## Computed surface energy and mean nearest-neighbour distance of films that contain beryllium

Here we gather the calculated surface energy and mean nearest-neighbour distance of 12 films that contain beryllium. Every value was obtained with PET-OMAD-S using UPET.

```json
[
  {"crystal": "BeCd4Te3Se2(010)", "crystal structure": "Cm", "film": "4.3 Å", "surface energy (J/m²)": 0.251, "mean nearest-neighbour distance (Å)": 2.4886},
  {"crystal": "Ta2Be(101)", "crystal structure": "I4/mcm", "film": "9.4 Å", "surface energy (J/m²)": 2.995, "mean nearest-neighbour distance (Å)": 2.4450},
  {"crystal": "CaBe2Ge2(100)", "crystal structure": "P4/nmm", "film": "10.1 Å", "surface energy (J/m²)": 0.970, "mean nearest-neighbour distance (Å)": 2.4434},
  {"crystal": "BeCdTeSe(11-20)", "crystal structure": "P3m1", "film": "12.5 Å", "surface energy (J/m²)": 0.301, "mean nearest-neighbour distance (Å)": 2.3489},
  {"crystal": "BeCdSn2P4(100)", "crystal structure": "I-4", "film": "8.5 Å", "surface energy (J/m²)": 0.811, "mean nearest-neighbour distance (Å)": 2.3327},
  {"crystal": "NaBeAs(11-20)", "crystal structure": "P6_3/mmc", "film": "3.8 Å", "surface energy (J/m²)": 0.815, "mean nearest-neighbour distance (Å)": 2.3046},
  {"crystal": "BeGeAs2(11-20)", "crystal structure": "R3m", "film": "3.8 Å", "surface energy (J/m²)": 0.697, "mean nearest-neighbour distance (Å)": 2.2555},
  {"crystal": "ZnBeGeSnP4(100)", "crystal structure": "I-4", "film": "5.4 Å", "surface energy (J/m²)": 0.952, "mean nearest-neighbour distance (Å)": 2.2450},
  {"crystal": "Be3Cu(001)", "crystal structure": "C2/m", "film": "19.3 Å", "surface energy (J/m²)": 2.170, "mean nearest-neighbour distance (Å)": 2.1993},
  {"crystal": "Be3HgSe2S2(11-20)", "crystal structure": "R3m", "film": "7.3 Å", "surface energy (J/m²)": 0.239, "mean nearest-neighbour distance (Å)": 2.1561},
  {"crystal": "MnBe2(10-10)", "crystal structure": "P6_3/mmc", "film": "7.1 Å", "surface energy (J/m²)": 3.319, "mean nearest-neighbour distance (Å)": 2.0903},
  {"crystal": "Be4CdSe2S3(11-20)", "crystal structure": "R3m", "film": "3.6 Å", "surface energy (J/m²)": 0.360, "mean nearest-neighbour distance (Å)": 2.0763}
]
```

Comparing the mean nearest-neighbour distance with the surface energy across the table, we find no consistent pattern connecting them.